Band gap, mean nearest-neighbour distance and formation energy of crystals that contain lithium

Below are band gap, mean nearest-neighbour distance and formation energy for 8 crystals that contain lithium. Every value is a calculated result. The calculations used MS2 and were run in GPAW.

```
crystal                band gap (eV)  mean nearest-neighbour distance (Å)  formation energy (eV/atom)
Li3Cl2F (I4/mmm)               6.761                               2.1212                      −2.171
Na3LiCl4 (P-43m)               5.666                               2.4910                      −1.878
Na3LiI4 (P-43m)                4.558                               2.8925                      −1.387
Li2YScS4 (C2/m)                2.104                               2.6058                      −2.002
LiAlSi (half-Heusler)          0.419                               2.5573                      −0.240
LiCu2Ge (Heusler)              0.000                               2.5163                      −0.195
LiGa2 (P6/mmm)                 0.000                               2.6590                      −0.235
LiAgO (half-Heusler)           0.000                               2.3143                      −0.569
```

The band gap and the formation energy mostly move in opposite directions. Where the band gap is larger, the formation energy is usually lower. The tendency does not hold for every pair. For Na3LiCl4, the band gap is larger than for Li2YScS4 (5.666 eV and 2.104 eV), but the formation energy is higher (−1.878 eV/atom and −2.002 eV/atom).